# Maximum atomic spin moment and maximum gap near the Fermi level of point defects in crystals that contain oxygen

Using Quantum ESPRESSO 7.5 with AM05, we obtained the maximum atomic spin moment and maximum gap near the Fermi level of 9 point defects in crystals that contain oxygen, listed in the table below. The crystal structures had been relaxed with PBEsol before these calculations.

```
crystal     crystal structure                                                                 defect  max. spin moment of an atom (μB)  max. gap near the Fermi level (eV)
CsBe2BO3F2                R32                                      Cs interstitial, cell of 37 atoms                              0.11                                 4.4
Y2TaNbO8                   C2                                             Ba-doped, cell of 24 atoms                              0.14                                 3.7
AlGa3O6                    R3                                           Al vacancy, cell of 39 atoms                              0.33                                 3.1
LiAlO2                   R-3m  Pb-doped, −0.75% biaxial strain in the (0001) plane, cell of 28 atoms                              0.15                                 3.1
ZrHf3O8                  Pmm2                                                                6.25% N                              0.49                                 3.1
LaYNb2O8                   C2                                             Mo-doped, cell of 24 atoms                              0.41                                 2.7
ScIn3O6                    R3                                                               16.7% Cd                              0.16                                 1.9
ScGa2InO6                  R3                                                                16.7% N                              0.57                                 1.8
WO3                 ReO3 type                                       H interstitial, cell of 33 atoms                              0.75                                 0.2
```

No crystal in the table exceeds the maximum gap near the Fermi level of the Cs interstitial in CsBe2BO3F2, and none falls below that of the H interstitial in WO3. Crystals with a larger maximum atomic spin moment mostly have a smaller maximum gap near the Fermi level. ZrHf3O8 with 6.25% N and ScIn3O6 with 16.7% Cd go against this tendency. ZrHf3O8 with 6.25% N has the larger maximum atomic spin moment (0.49 μB against 0.16 μB), yet its maximum gap near the Fermi level, 3.1 eV, is larger than that of ScIn3O6 with 16.7% Cd, 1.9 eV.